Here we look at 13 films that contain hafnium. Their surface energy, work function, mean nearest-neighbour distance and density of states near the Fermi level were calculated in GPAW 26.7.0 with PBEsol, and the table below shows the results.

```
crystal,crystal structure,film,surface energy (J/m²),work function (eV),mean nearest-neighbour distance (Å),DOS within 0.2 eV of the Fermi level (states/eV per atom)
HfTa2C3(10-10),P-3m1,5.5 Å,4.123,4.61,2.0378,0.557
HfTaNbC3(010),Imm2,4.5 Å,2.020,3.30,2.1592,0.389
Hf4TiC5(100),C2/m,18.6 Å,4.287,3.80,2.1984,0.300
ZrHfC2(11-20),R-3m,8.2 Å,3.720,3.69,2.2410,0.402
HfMo2Si6(001),C222,6.5 Å,2.297,4.25,2.5282,0.528
HfMoSi(001),Pnma,12.2 Å,2.653,4.35,2.5644,0.530
HfGe2(010),Cmcm,22.1 Å,1.403,4.31,2.6863,0.293
HfRu(110),CsCl type,6.8 Å,2.585,4.49,2.7258,0.644
HfTi2(11-20),P-6m2,11.6 Å,2.112,4.41,2.7330,1.442
HfTi3(0001),P6_3/mmc,9.3 Å,2.062,4.48,2.7576,1.572
HfW(110),CsCl type,11.6 Å,2.323,4.41,2.7672,1.365
ScHfSi(11-20),P6_3/mmc,9.3 Å,1.502,3.27,2.8009,1.167
Hf4ZnSn(010),C2/m,7.3 Å,1.983,3.76,2.8682,0.906
```

The density of states near the Fermi level is highest for HfTi3(0001), at 1.572 states/eV per atom, and lowest for HfGe2(010), at 0.293 states/eV per atom. On the whole, the mean nearest-neighbour distance rises along with the density of states near the Fermi level: where the density of states near the Fermi level is higher, the mean nearest-neighbour distance is usually larger too. Not every pair follows the trend. Compare HfTa2C3(10-10) and HfGe2(010): the density of states near the Fermi level is 0.557 states/eV per atom for HfTa2C3(10-10) and 0.293 states/eV per atom for HfGe2(010), while the mean nearest-neighbour distance is 2.0378 Å and 2.6863 Å, so here the mean nearest-neighbour distance is smaller for the crystal whose density of states near the Fermi level is higher.